Minimum optical phonon frequency and static permittivity of crystals that contain sulfur

For each of 13 crystals that contain sulfur, the table gives minimum optical phonon frequency and static permittivity. These are PBEsol results obtained with the unnamed plane-wave code.

\begin{tabular}{lrrr}
\hline
crystal & structure & min. optical phonon at Γ (cm⁻¹) & static relative permittivity \\
\hline
Ag2H6SeSO10 & P1 & 41.25 & 7.56 \\
HfSO & P2\_13 & 103.98 & 16.08 \\
Zn2SeS & Pmn2\_1 & 54.80 & 9.49 \\
MgZn4S5 & I-4m2 & 60.71 & 8.54 \\
BaZnSO & Cmcm & 70.07 & 16.52 \\
ScTlS2 & P6\_3/mmc & 35.07 & 27.82 \\
AlGaAg2S4 & I-4 & 35.12 & 9.18 \\
Mg2SeS & R3m & 41.69 & 7.07 \\
CdSbS2Br & C2/m & 35.27 & 41.87 \\
Li3BiS3 & R3c & 54.74 & 12.59 \\
Li2MgSiSe3S & Cm & 72.38 & 7.43 \\
Zn2SeS & I-42d & 75.86 & 9.69 \\
InPSe2S2 & C2 & 49.63 & 10.74 \\
\hline
\end{tabular}

The data show no clear dependence of minimum optical phonon frequency on static permittivity. The static permittivity of Ag2H6SeSO10 (7.56) is close to that of Li2MgSiSe3S (7.43). Their minimum optical phonon frequencies differ clearly: 41.25 cm⁻¹ against 72.38 cm⁻¹. Of the crystals listed, HfSO has the highest minimum optical phonon frequency and ScTlS2 the lowest.